Listed here are 11 crystals of space group P6/mmm together with their density, c-axis product of resistivity and mean free path, c-axis Drude plasma energy and mean nearest-neighbour distance. The calculations used PBEsol as implemented in the unnamed code.

| crystal | density (g/cm³) | c-axis product of resistivity and mean free path (×10⁻¹⁶ Ω m²) | c-axis Drude plasma energy (eV) | mean nearest-neighbour distance (Å) |
|---|---|---|---|---|
| LaGa2 | 6.67 | 20.915 | 3.355 | 2.74 |
| LiPt5 | 15.76 | 8.971 | 5.091 | 2.70 |
| YSi2 | 4.32 | 11.120 | 5.477 | 2.58 |
| CaCu5 | 6.84 | 6.635 | 7.989 | 2.54 |
| YCu5 | 7.88 | 6.328 | 7.495 | 2.53 |
| ZrP2 | 5.32 | 8.888 | 6.757 | 2.53 |
| MgCu2 | 6.04 | 7.248 | 8.486 | 2.52 |
| TaP2 | 9.40 | 4.366 | 9.786 | 2.52 |
| ScP2 | 3.67 | 13.321 | 5.391 | 2.52 |
| NbP2 | 5.97 | 4.896 | 8.837 | 2.52 |
| TaC2 | 12.75 | 3.990 | 10.261 | 2.02 |

On the whole, c-axis product of resistivity and mean free path runs against c-axis Drude plasma energy: where the c-axis Drude plasma energy is higher, the c-axis product of resistivity and mean free path tends to be smaller. MgCu2 and YCu5 go against this: MgCu2 has the higher c-axis Drude plasma energy of the two (8.486 eV against 7.495 eV), yet its c-axis product of resistivity and mean free path is larger, 7.248 ×10⁻¹⁶ Ω m² against 6.328 ×10⁻¹⁶ Ω m². Of all entries, LaGa2 has the largest c-axis product of resistivity and mean free path (20.915 ×10⁻¹⁶ Ω m²) and TaC2 the smallest (3.990 ×10⁻¹⁶ Ω m²).